Listed below are 14 crystals that contain technetium with their density and volume per atom. The values were calculated in VASP 6.6.1 at the LDA level. The mean atomic mass was taken from the formula and was not calculated.

```json
[
  {"crystal": "TaTc (CsCl type)", "density (g/cm³)": 15.0, "mean atomic mass (u)": 139, "volume per atom (Å³)": 15.4},
  {"crystal": "NbTc (Cmmm)", "density (g/cm³)": 10.3, "mean atomic mass (u)": 95, "volume per atom (Å³)": 15.4},
  {"crystal": "Tc3Sn (P-6m2)", "density (g/cm³)": 11.2, "mean atomic mass (u)": 102, "volume per atom (Å³)": 15.2},
  {"crystal": "AuTc (P4/mmm)", "density (g/cm³)": 16.3, "mean atomic mass (u)": 147, "volume per atom (Å³)": 15.0},
  {"crystal": "TaTc3 (Cu3Au type)", "density (g/cm³)": 13.3, "mean atomic mass (u)": 118, "volume per atom (Å³)": 14.7},
  {"crystal": "Pt3Tc (Cu3Au type)", "density (g/cm³)": 19.5, "mean atomic mass (u)": 171, "volume per atom (Å³)": 14.5},
  {"crystal": "AuTc3 (Cu3Au type)", "density (g/cm³)": 14.2, "mean atomic mass (u)": 122, "volume per atom (Å³)": 14.3},
  {"crystal": "IrTc (CsCl type)", "density (g/cm³)": 16.9, "mean atomic mass (u)": 145, "volume per atom (Å³)": 14.2},
  {"crystal": "PtTc (WC type)", "density (g/cm³)": 17.1, "mean atomic mass (u)": 146, "volume per atom (Å³)": 14.2},
  {"crystal": "ReTc (WC type)", "density (g/cm³)": 16.7, "mean atomic mass (u)": 142, "volume per atom (Å³)": 14.1},
  {"crystal": "PdTc (P4/mmm)", "density (g/cm³)": 12.2, "mean atomic mass (u)": 102, "volume per atom (Å³)": 13.9},
  {"crystal": "OsTc3 (P-6m2)", "density (g/cm³)": 14.5, "mean atomic mass (u)": 120, "volume per atom (Å³)": 13.8},
  {"crystal": "IrTc (WC type)", "density (g/cm³)": 17.4, "mean atomic mass (u)": 145, "volume per atom (Å³)": 13.8},
  {"crystal": "Tc3Ge (Fm-3m)", "density (g/cm³)": 11.0, "mean atomic mass (u)": 91, "volume per atom (Å³)": 13.7}
]
```

Within this table, no clear connection was found between the density of a crystal and its volume per atom. Densities were obtained by dividing the mean atomic mass, in u, by the volume per atom, in Å³, and multiplying by 1.6605 to convert to g/cm³.